# Calculated density of states near the Fermi level and net spin moment per atom of crystals that contain palladium

The table covers 15 crystals that contain palladium. Its columns give the density of states near the Fermi level and net spin moment per atom, as calculated with PBE in VASP. All structures were first relaxed with PBEsol. The values were then calculated on these structures.

\begin{tabular}{lrr}
\hline
crystal & DOS within 0.2 eV of the Fermi level (states/eV per atom) & net moment per atom (μB) \\
\hline
CoPd2RuGe2 (P-6m2) & 0.8 & 0.1 \\
Ni4Pd3Si (Pm) & 1.2 & 0.1 \\
CoPdSi (Amm2) & 0.7 & 0.2 \\
Co3Pd3Si2Ge (P-6) & 0.9 & 0.2 \\
In2Co3Pd3Bi2 (Pmm2) & 0.7 & 0.3 \\
TiCu2Pd (P4/mmm) & 1.4 & 0.3 \\
Co5PdSiGe2 (Amm2) & 0.8 & 0.5 \\
Ni3Pd4 (R-3m) & 1.6 & 0.5 \\
Ni2Pd (P-3m1) & 1.6 & 0.5 \\
CoNi6Pd (P4/mmm) & 1.4 & 0.7 \\
CoNiPd2 (Cm) & 1.1 & 0.8 \\
Co2Ni2Pd (R-3m) & 1.2 & 1.0 \\
MnCoNiPd (Pmm2) & 0.8 & 1.6 \\
FeCo2Pd (Pmmm) & 1.0 & 1.6 \\
Fe3CoPd2 (P3m1) & 1.1 & 1.7 \\
\hline
\end{tabular}

The 4 crystals that contain silicon have a mean net spin moment per atom of 0.2 μB. The others have a mean of 0.8 μB. In this table, the density of states near the Fermi level and the net spin moment per atom show no clear relation.